# Calculated minimum direct gaps of crystals that contain oxygen

Using VASP, we computed the minimum direct gaps of 11 crystals that contain oxygen at the LAK level. The results are listed in the table. The geometries underlying these results were relaxed with PBE in a preceding step. The mean atomic mass listed in the table is not a calculated quantity but follows directly from the chemical formula.

| crystal | structure | minimum direct gap (eV) | mean atomic mass (u) |
|---|---|---|---|
| ScAlO3 | R3c | 5.5 | 23.99 |
| KScO2 | R-3m | 4.7 | 29.01 |
| SnSiO4 | P2_1 | 3.1 | 35.13 |
| AlSbO4 | P3_121 | 3.4 | 35.46 |
| BaCaTi2O6 | P4/mmm | 2.6 | 36.91 |
| Y3NbO7 | Cmmm | 3.3 | 42.87 |
| Zn2CdO3 | C2 | 0.7 | 48.53 |
| Sr2ScTaO6 | Pmm2 | 2.3 | 49.71 |
| TaSbO5 | Pmc2_1 | 2.7 | 54.67 |
| Sn3PbO8 | Cmmm | 0.7 | 57.61 |
| WO3 | Im-3 | 1.0 | 57.96 |

Averaged over the 3 crystals that contain scandium, the minimum direct gap is 4.2 eV, against 2.2 eV for the others. The minimum direct gap and the mean atomic mass are inversely correlated: where the minimum direct gap is larger, the mean atomic mass is usually lower. Comparing TaSbO5 and Zn2CdO3 shows a deviation from this behaviour, since TaSbO5 combines a larger minimum direct gap (2.7 eV against 0.7 eV) with a mean atomic mass that is higher (54.67 u against 48.53 u).